Calculated density of states near the Fermi level and volume per atom for crystals that contain vanadium

The unnamed code was used to calculate the density of states near the Fermi level and volume per atom of 13 crystals that contain vanadium with HSE06, and the results were entered in the table.

```
crystal   structure  DOS within 0.2 eV of the Fermi level (states/eV per atom)  volume per atom (Å³)
TiV2MoN4       P3m1                                                       0.35                  8.98
V2GaC           R3m                                                       0.42                 11.53
V3Co          Pm-3n                                                       0.34                 12.08
VCu3         P4/mmm                                                       0.57                 12.16
V7Ni         I4/mmm                                                       0.59                 12.63
V2FeMo      Heusler                                                       0.24                 12.71
V7Ir         I4/mmm                                                       0.66                 12.98
VRe       CsCl type                                                       0.31                 13.64
VPt            Pmma                                                       0.75                 13.81
VGe           P2_13                                                       0.34                 13.96
Ti2VSi2      P4/mbm                                                       0.35                 14.24
Ti2VGe6        C222                                                       0.30                 15.11
VPt       CsCl type                                                       0.77                 15.40
```

The density of states near the Fermi level and the volume per atom showed no evident connection among these crystals. The density of states near the Fermi level ranged from 0.24 states/eV per atom for V2FeMo to 0.77 states/eV per atom for VPt (CsCl type). Averaged over the 3 crystals that contain titanium, the density of states near the Fermi level was 0.33 states/eV per atom, and over the rest 0.50 states/eV per atom.